Computed shear modulus, longitudinal speed of sound and mean nearest-neighbour distance for crystals that contain niobium

For 9 crystals that contain niobium, the table gives the shear modulus, longitudinal speed of sound and mean nearest-neighbour distance as calculated with SevenNet-0 in SevenNet.

```
crystal             shear modulus (GPa)  longitudinal speed of sound (km/s)  mean nearest-neighbour distance (Å)
TaNb4Ru5 (C2/m)                   12.75                                4.55                               2.6812
Nb8C7N (P-3m1)                    90.87                                7.34                               2.2316
NbAs (I4_1md)                     46.42                                5.15                               2.6384
TiNb2CN2 (P-6m2)                 127.52                                8.17                               2.2148
Zr2TaNbN4 (Pmm2)                 105.33                                6.93                               2.2372
Ta2Nb2WMoP6 (Amm2)                69.77                                5.65                               2.4915
K2NbSbO6 (Fm-3m)                 101.66                                7.67                               2.1881
NbHN (Pmn2_1)                     55.65                                6.35                               1.8055
LiNbS2 (P-3m1)                    30.09                                4.96                               2.5072
```

On the whole, the longitudinal speed of sound falls as the mean nearest-neighbour distance rises, though not in every case. The tendency does not hold for Nb8C7N and NbHN: the mean nearest-neighbour distance of Nb8C7N is larger (2.2316 Å against 1.8055 Å), but its longitudinal speed of sound, 7.34 km/s, is higher than that of NbHN, 6.35 km/s. No crystal in the table exceeds the mean nearest-neighbour distance of TaNb4Ru5 (2.6812 Å), and none falls below that of NbHN (1.8055 Å). These calculations say nothing about whether all the crystals can be made. Some of them exist only on paper.